**Computed bulk modulus, density and mean nearest-neighbour distance for crystals that contain magnesium**

Below are bulk modulus, density and mean nearest-neighbour distance of 12 crystals that contain magnesium, calculated with PET-MAD-S 1.6 using UPET.

```
crystal,bulk modulus (GPa),density (g/cm³),mean nearest-neighbour distance (Å)
MgBe7C4 (P-43m),169.11,2.5,1.917
MgSnO3 (R-3),158.74,5.6,2.039
Mg2AsN3 (Cmc2_1),134.89,3.8,1.875
Mg3Zn4InPt4 (Pmm2),115.69,10.5,2.660
MgPd (CsCl type),91.89,6.9,2.732
Mg3Pb5SeS7 (R3m),60.99,6.2,2.838
Mg3Zn3Se5S (Cm),54.16,4.0,2.455
La2Mg3Cd5 (Amm2),51.01,6.0,2.899
MgZn4Te3Se2 (I-4m2),49.46,5.1,2.577
MgCdHgSe3 (P3m1),47.62,5.6,2.622
MgAg2GeSe4 (I-4),47.24,5.1,2.472
Mg2Zn3Cd2HgTe8 (Cm),40.51,5.5,2.703
```

The largest mean nearest-neighbour distance belongs to La2Mg3Cd5 (2.899 Å) and the smallest to Mg2AsN3 (1.875 Å). A higher density usually goes with a larger mean nearest-neighbour distance. One exception is MgSnO3. Its density is higher than that of MgZn4Te3Se2 (5.6 g/cm³ vs 5.1 g/cm³), but its mean nearest-neighbour distance is smaller (2.039 Å vs 2.577 Å).